For 9 crystals of the Cu3Au type, the lattice parameter a, elastic constant C12 and transverse speed of sound were determined by calculation. The method was PET-OMAD-S and the code was UPET 0.3.1.

\begin{tabular}{lrrr}
\hline
crystal & a (Å) & C12 (GPa) & transverse speed of sound (km/s) \\
\hline
ScAl3 & 4.071 & 45.0 & 4.48 \\
Ni3Ge & 3.523 & 160.9 & 3.14 \\
Ni3Sn & 3.677 & 131.1 & 2.91 \\
ZrIr3 & 3.932 & 191.8 & 2.87 \\
ScPd3 & 3.946 & 119.7 & 2.51 \\
Ni3Pb & 3.754 & 129.9 & 2.25 \\
NiW3 & 3.863 & 213.1 & 2.00 \\
Cu3Au & 3.711 & 131.0 & 1.96 \\
BaBi3 & 5.060 & 36.0 & 1.45 \\
\hline
\end{tabular}

- Within this set, the lattice parameter a shows no evident dependence on the transverse speed of sound.
- Values of the transverse speed of sound range from 1.45 km/s for BaBi3 to 4.48 km/s for ScAl3.
- The transverse speed of sound declines consistently through Ni3Ge 3.14 km/s, Ni3Sn 2.91 km/s, Ni3Pb 2.25 km/s, a sequence in which only one element changes, down a single group.